## Crystals of three elements: net spin moment per atom, maximum zone-centre phonon frequency without LO shift and band gap

For 8 crystals of three elements, I ran r2SCAN calculations in VASP 6.6.1 and collected the net spin moment per atom, maximum zone-centre phonon frequency without LO shift and band gap in the table below. The mean atomic mass is not a calculated result. It follows directly from the chemical formula.

| crystal | structure | net moment per atom (μB) | mean atomic mass (u) | max. phonon at Γ, no LO shift (cm⁻¹) | band gap (eV) |
|---|---|---|---|---|---|
| TiAlAg2 | P4/mmm | 0.3 | 72.6 | 241.6 | 0.00 |
| MnPdSb | half-Heusler | 1.4 | 94.4 | 187.9 | 0.00 |
| AlFeCo2 | Heusler | 1.3 | 50.2 | 363.3 | 0.00 |
| MnAgSi | half-Heusler | 1.4 | 63.6 | 234.2 | 0.00 |
| GdNiSb | half-Heusler | 2.3 | 112.6 | 164.4 | 0.27 |
| V2Si2O7 | Fd-3m | 0.4 | 24.5 | 927.0 | 1.51 |
| CrBO3 | R-3c | 0.6 | 22.2 | 1246.5 | 2.27 |
| KCrO2 | R-3m | 0.8 | 30.8 | 561.3 | 2.28 |

The extremes of the maximum zone-centre phonon frequency without LO shift are CrBO3 at 1246.5 cm⁻¹ and GdNiSb at 164.4 cm⁻¹. There is a tendency for the mean atomic mass to be lower where the maximum zone-centre phonon frequency without LO shift is higher.

TiAlAg2 and MnAgSi go against this: the maximum zone-centre phonon frequency without LO shift of TiAlAg2 is higher (241.6 cm⁻¹ against 234.2 cm⁻¹), yet its mean atomic mass is higher (72.6 u against 63.6 u). Averaged over the 3 entries that contain oxygen, the maximum zone-centre phonon frequency without LO shift is 911.6 cm⁻¹. The remaining crystals average 238.3 cm⁻¹.